Calculated substitution energy, change in volume per atom and maximum gap near the Fermi level of point defects in crystals that contain germanium

The table below lists the substitution energy, change in volume per atom and maximum gap near the Fermi level of 10 point defects in crystals that contain germanium, all calculated with LDA in CP2K.

```
crystal,crystal structure,defect,substitution energy (eV),change in volume (%),max. gap near the Fermi level (eV)
Si4Ge3,Imm2,"B-doped, cell of 28 atoms",0.862,-3.186,0.25
SiGe,I-4m2,"B-doped, cell of 30 atoms",0.844,-2.934,0.35
Si5Ge3,P3m1,"B-doped, cell of 32 atoms",0.789,-2.682,0.25
GeSiC2,P-6m2,"N-doped, cell of 36 atoms",-0.684,-1.741,1.28
Ge6Te5S,P1,"Ga-doped, cell of 24 atoms",-0.174,-1.351,0.26
Si2GeSn,P-4m2,"As-doped, cell of 32 atoms",0.357,-1.291,0.28
Si3Ge5,P3m1,"Al-doped, cell of 32 atoms",0.452,0.388,0.25
GeO2,P4_2/mnm,"P-doped, cell of 48 atoms",1.408,0.428,1.71
Si7Ge6C,R3,"Al-doped, cell of 28 atoms",0.691,0.654,0.38
Si7Ge,P2_1/m,"Sb-doped, cell of 32 atoms",0.929,1.456,0.23
```

The largest maximum gap near the Fermi level in the table belongs to P-doped GeO2 (1.71 eV), while Sb-doped Si7Ge has the smallest (0.23 eV). In this table, the maximum gap near the Fermi level and the substitution energy show no clear relation to each other. Defect energies here refer to neutral defects and to atoms exchanged with the pure elements.